Set: 7 crystals of space group Cmcm that contain nickel. Quantities: density and mean nearest-neighbour distance. Source: LDA calculations in CP2K.

| crystal | density (g/cm³) | mean nearest-neighbour distance (Å) |
|---|---|---|
| ZrNi | 8.0 | 2.5804 |
| AlNi | 6.1 | 2.3350 |
| CrNiO4 | 4.6 | 1.6904 |
| NiB | 7.6 | 1.9114 |
| NiHS2 | 3.8 | 1.9075 |
| NiP | 6.5 | 2.2540 |
| NiSnH3 | 5.6 | 1.4403 |

The mean nearest-neighbour distance spans from 1.4403 Å for NiSnH3 to 2.5804 Å for ZrNi. In most cases, where the density is higher, the mean nearest-neighbour distance is larger. Compare NiB and AlNi. NiB has the higher density, 7.6 g/cm³ against 6.1 g/cm³. Its mean nearest-neighbour distance, 1.9114 Å, is still smaller than the 2.3350 Å of AlNi.